**Maximum shift of a host atom, defect formation energy and outward shift of the neighbours for a set of point defects in crystals that contain arsenic**

For 9 point defects in crystals that contain arsenic, the maximum shift of a host atom, defect formation energy and outward shift of the neighbours were calculated with VASP at the PBEsol level and are given in the table.

```
crystal     crystal structure                                             defect  max. shift of a host atom (Å)  defect formation energy (eV)  mean outward shift of neighbours (Å)
Al5SbAs3P                  Cm         As vacancy (site 1 of 3), cell of 29 atoms                           0.75                           3.7                                 -0.32
Ga3AsP2                 I-4m2                        P vacancy, cell of 29 atoms                           0.38                           3.5                                 -0.23
AlIn4As4P                  Cm         In vacancy (site 1 of 4), cell of 29 atoms                           0.49                           3.4                                 -0.39
Ga6AsP2N3                  Cm         Ga vacancy (site 1 of 6), cell of 23 atoms                           0.49                           1.7                                 -0.38
Tl2Pt10AsP               Pmmm   P-on-Pt antisite (site 4 of 5), cell of 28 atoms                           0.22                           1.6                                  0.21
Ga5Sb2AsP2                 Cm  Ga-on-Sb antisite (site 2 of 2), cell of 30 atoms                           0.22                           1.1                                 -0.16
CaPd2As2               I4/mmm                       Pd vacancy, cell of 24 atoms                           0.16                           0.7                                 -0.14
CaAlAs                   P3m1                       Al vacancy, cell of 26 atoms                           0.69                           0.3                                 -0.20
Ga5As3P2                 Imm2                 As-on-P antisite, cell of 30 atoms                           0.07                           0.2                                  0.07
```

With 3.7 eV, the As vacancy in Al5SbAs3P has the highest defect formation energy in the table, while the As-on-P antisite in Ga5As3P2 has the lowest, 0.2 eV. For most crystals in the table, a larger outward shift of the neighbours corresponds to a lower defect formation energy. This does not hold for the P-on-Pt antisite in Tl2Pt10AsP and the Al vacancy in CaAlAs: the P-on-Pt antisite in Tl2Pt10AsP has the larger outward shift of the neighbours of the two, 0.21 Å compared with -0.20 Å, while its defect formation energy of 1.6 eV is higher than the 0.3 eV of the Al vacancy in CaAlAs. The As vacancy in Al5SbAs3P and the In vacancy in AlIn4As4P form another exception. Although the As vacancy in Al5SbAs3P has a larger outward shift of the neighbours than the In vacancy in AlIn4As4P (-0.32 Å and -0.39 Å), the defect formation energy of the As vacancy in Al5SbAs3P (3.7 eV) is higher than that of the In vacancy in AlIn4As4P (3.4 eV). Only neutral defects are considered, with energies given for exchange of atoms with the pure elements.